Here we compare 8 crystals that contain oxygen. We calculate their formation energy and degree of spin polarisation near the Fermi level with PBE, using GPAW 26.7.0. Unlike the other columns, the mean atomic mass is not a calculated result but follows from the formula.

| crystal | structure | formation energy (eV/atom) | mean atomic mass (u) | degree of spin polarisation (%) |
|---|---|---|---|---|
| La2CrFeO6 | R-3 | -2.5395 | 48.2 | 11.34 |
| ScFeAu2O4 | P-3m1 | -1.4322 | 69.8 | 12.89 |
| NbFeSn2O6 | P4/mmm | -1.5857 | 48.2 | 45.45 |
| MoGeO4 | Cmmm | -1.6715 | 38.8 | 73.15 |
| Ba2VNiO6 | P4/mmm | -2.0856 | 48.0 | 74.61 |
| CdCoO2 | P4/mmm | -0.5827 | 50.8 | 97.71 |
| ZnCuGe2O6 | R3 | -1.2290 | 37.0 | 99.93 |
| ScTi2AlO6 | P4/mmm | -2.0864 | 26.4 | 100.00 |

On the whole, the crystals with the higher degree of spin polarisation near the Fermi level have the lower mean atomic mass. Compare CdCoO2 and MoGeO4. The degree of spin polarisation near the Fermi level of CdCoO2 is higher, 97.71 % against 73.15 %, but its mean atomic mass is higher: 50.8 u against 38.8 u. The 3 crystals that contain iron have a mean degree of spin polarisation near the Fermi level of 23.23 %, while the others average 89.08 %.